### The Young's modulus, longitudinal speed of sound and Poisson's ratio of crystals that contain silicon from calculation

Calculated values of Young's modulus, longitudinal speed of sound and Poisson's ratio for 10 crystals that contain silicon are collected in the table. All calculations used PET-OMat-S and were run in UPET.

```
crystal,Young's modulus (GPa),longitudinal speed of sound (km/s),Poisson's ratio
W2MoSi6 (Immm),383,7.045,0.20
BeFeNiSi (F-43m),274,7.529,0.29
CoRuSi2 (P2_1),246,6.672,0.30
Al2Si2O7 (Fd-3m),233,9.678,0.35
ZrHfTi2Si8 (Amm2),212,6.773,0.22
Ni3PdSi4 (Pm),161,6.136,0.33
Si13Ge (R3m),143,8.050,0.22
Fe6SiGe2 (P-62m),135,5.248,0.34
Si14GeSn (Cm),132,7.309,0.22
Ag3SiP7 (P2_1/m),87,5.034,0.29
```

The lowest Poisson's ratio, 0.20, belongs to W2MoSi6, and the highest, 0.35, to Al2Si2O7. Across the table, the longitudinal speed of sound varies without evident dependence on the Poisson's ratio.